# Table: distance to the site's neighbours, substitution energy and change in volume per atom of point defects in crystals that contain sulfur

The table lists distance to the site's neighbours, substitution energy and change in volume per atom for 13 point defects in crystals that contain sulfur, calculated with MACE-MPA-0+D3(BJ) in MACE 0.3.16.

| crystal | crystal structure | defect | mean distance to neighbours (Å) | substitution energy (eV) | change in volume (%) |
|---|---|---|---|---|---|
| ScAgP2S6 | P-31c | La-doped, cell of 40 atoms | 2.854 | −0.155 | 3.1 |
| Cd3SeS2 | Imm2 | Te-doped, cell of 30 atoms | 2.782 | 0.808 | 2.1 |
| Mo4Se5S3 | P3m1 | Sc-doped, cell of 36 atoms | 2.549 | −0.681 | 1.9 |
| Sb2AsS2 | C2/m | Sn-doped, cell of 30 atoms | 2.827 | 0.113 | 1.4 |
| Na2S | Pnma | Ca-doped, cell of 24 atoms | 2.824 | −0.726 | 1.1 |
| Hf2SnSe3S3 | P3m1 | Pb-doped, cell of 36 atoms | 2.676 | 1.430 | 0.6 |
| ZrHf2S6 | P-3m1 | As-doped, cell of 36 atoms | 2.722 | 2.355 | 0.3 |
| Hf2SeS3 | P3m1 | P-doped, cell of 24 atoms | 2.505 | 2.299 | 0.1 |
| Sn4SeS7 | Pm | As-doped, cell of 24 atoms | 2.688 | 1.687 | 0.1 |
| Zn6TeSe3S2 | P3m1 | As-doped, cell of 36 atoms | 2.385 | 1.543 | −0.2 |
| ZrHfSeS3 | P3m1 | As-doped, cell of 36 atoms | 2.683 | 2.090 | −0.4 |
| Sn4Se7S | P3m1 | Sb-doped, cell of 36 atoms | 2.978 | 1.159 | −1.1 |
| HfS2 | CdI2 type | Rh-doped, cell of 27 atoms | 2.442 | 4.580 | −2.5 |

The substitution energy is highest for Rh-doped HfS2 and lowest for Ca-doped Na2S, at 4.580 eV and −0.726 eV. As a rule, though not without exceptions, a crystal with a higher substitution energy has a smaller change in volume per atom. Not every pair follows this. For As-doped ZrHf2S6 the substitution energy is 2.355 eV, for Sb-doped Sn4Se7S it is 1.159 eV, yet the change in volume per atom of As-doped ZrHf2S6, at 0.3 %, is larger than the −1.1 % of Sb-doped Sn4Se7S. Of the entries, 5 contain hafnium. Their substitution energy averages 2.551 eV, that of the others 0.469 eV. Defect energies are for neutral defects, with atoms exchanged with the pure elements.